To get a feel for how such data can be read, we start from a table of 17 elemental crystals. Their density, Fermi velocity, density of states near the Fermi level and volume per atom were calculated with optB88-vdW in CP2K 2026.2.

```
crystal        density (g/cm³)  mean Fermi velocity (×10⁵ m/s)  DOS within 0.2 eV of the Fermi level (states/eV per atom)  volume per atom (Å³)
K (bcc)                    0.9                             8.2                                                        0.7                 72.20
Al (P6_3/mmc)              2.7                            13.1                                                        0.4                 16.74
Y (hcp)                    4.6                             2.7                                                        2.0                 32.17
Ti (hcp)                   4.6                             2.5                                                        1.2                 17.13
Ti (bcc)                   4.7                             3.1                                                        2.2                 16.96
V (bcc)                    6.3                             3.9                                                        1.8                 13.35
Ag (P6_3/mmc)              9.8                            13.8                                                        0.3                 18.26
Ag (bcc)                   9.8                            14.0                                                        0.3                 18.22
Mo (fcc)                   9.9                             5.6                                                        1.3                 16.16
Mo (bcc)                  10.1                             7.8                                                        0.6                 15.81
Pd (R-3m)                 11.4                             2.2                                                        2.4                 15.48
Ru (hcp)                  12.1                             6.8                                                        0.8                 13.84
Hf (fcc)                  13.3                             4.5                                                        1.5                 22.35
Au (hcp)                  18.2                            12.9                                                        0.3                 17.98
Pt (bcc)                  20.3                             6.5                                                        1.0                 15.99
Pt (fcc)                  20.5                             4.1                                                        1.9                 15.78
Os (hcp)                  22.2                             7.7                                                        0.6                 14.25
```

The density of states near the Fermi level and the Fermi velocity generally move in opposite directions here: where the density of states near the Fermi level is higher, the Fermi velocity is usually lower. An exception can be found in Pt (fcc) and Ti (hcp). With 1.9 states/eV per atom, Pt (fcc) has a higher density of states near the Fermi level than Ti (hcp) with 1.2 states/eV per atom, yet its Fermi velocity (4.1 ×10⁵ m/s) is higher than the Fermi velocity of Ti (hcp) (2.5 ×10⁵ m/s).